### Calculated outward shift of the neighbours and defect formation energy of point defects in crystals that contain indium

This table contains 14 point defects in crystals that contain indium. Their outward shift of the neighbours and defect formation energy were computed with r2SCAN in the unnamed code.

```
crystal	crystal structure	defect	mean outward shift of neighbours (Å)	defect formation energy (eV)
In8TeSeS6	Cm	In vacancy (site 3 of 6), cell of 31 atoms	0.22	3.78
GaIn5Sb2P4	C222	Sb-on-P antisite, cell of 24 atoms	0.18	0.46
Al2In5P5N2	Imm2	In-on-Al antisite (next to 4 P), cell of 28 atoms	0.14	0.91
In5Sb2AsP2	R3m	Sb-on-In antisite (next to 3 P and 1 Sb), cell of 30 atoms	0.11	1.89
Ga3InO6	R3	In vacancy, cell of 39 atoms	0.11	8.70
Al2Ga4InP7	R3m	Ga-on-P antisite (site 4 of 7), cell of 42 atoms	0.08	3.00
Ga5In2P7	Imm2	Ga-on-P antisite (site 1 of 4), cell of 28 atoms	0.06	2.41
MgIn2O4	spinel	O vacancy, cell of 27 atoms	0.01	4.81
InAgSe2	I-42d	Ag-on-In antisite, cell of 32 atoms	0.00	2.53
YScInN3	P3m1	Sc-on-In antisite, cell of 24 atoms	-0.04	-4.26
ScInO3	R3c	O vacancy, cell of 39 atoms	-0.05	4.97
In4AsP3	P3m1	P-on-As antisite, cell of 32 atoms	-0.05	-0.01
Zn2In2CdO6	R3m	In-on-Cd antisite, cell of 44 atoms	-0.09	-0.76
AlGaIn2Sb4	Cm	Sb vacancy (next to 1 Al, 2 Ga and 1 In), cell of 31 atoms	-0.27	3.10
```

With 0.22 Å, the outward shift of the neighbours of the In vacancy in In8TeSeS6 is the largest in the table. That of the Sb vacancy in AlGaIn2Sb4, -0.27 Å, is the smallest. The defect formation energy and the outward shift of the neighbours vary largely independently of each other in the table.